### Results for crystals that contain tungsten: elastic constant C13, bulk modulus and elastic constant C33

Listed here are the elastic constant C13, bulk modulus and elastic constant C33 of 14 crystals that contain tungsten, as obtained from PET-MAD-S 1.6 calculations run in UPET 0.3.1.

```
crystal    structure  C13 (GPa)  bulk modulus (GPa)  C33 (GPa)
WS2O          P6/mmm      18.04               107.2        410
SrWO4       I4_1/amd      37.80                67.7        149
Li2HfWO6        P4/m      49.75               150.4        475
WSi2          I4/mmm      89.94               204.4        491
NbW2Si5Ge       I4mm      90.63               182.7        439
WO2           rutile     126.99               275.7        494
ZrWC            P3m1     132.43               210.5        379
WSiC2            R3m     141.57               237.2        497
TaW6          I4/mmm     144.57               219.2        359
TiIr2W        P4/mmm     145.42               234.4        422
TaWMoC2          R3m     199.68               268.3        441
Ta2W3CN4      I4/mmm     204.40               310.7        329
TaNb3WC5         R3m     205.52               267.0        387
W2MoN3          P3m1     254.82               251.8        580
```

If one sorts the crystals by bulk modulus, the elastic constant C13 mostly increases along with it: a higher bulk modulus tends to come with a higher elastic constant C13. One exception is WO2. Its bulk modulus is higher than that of TiIr2W (275.7 GPa against 234.4 GPa), and still its elastic constant C13, at 126.99 GPa, is lower than that of TiIr2W, at 145.42 GPa. Averaged over the 4 crystals that contain oxygen, the bulk modulus is 150.2 GPa. The remaining crystals give a mean of 238.6 GPa.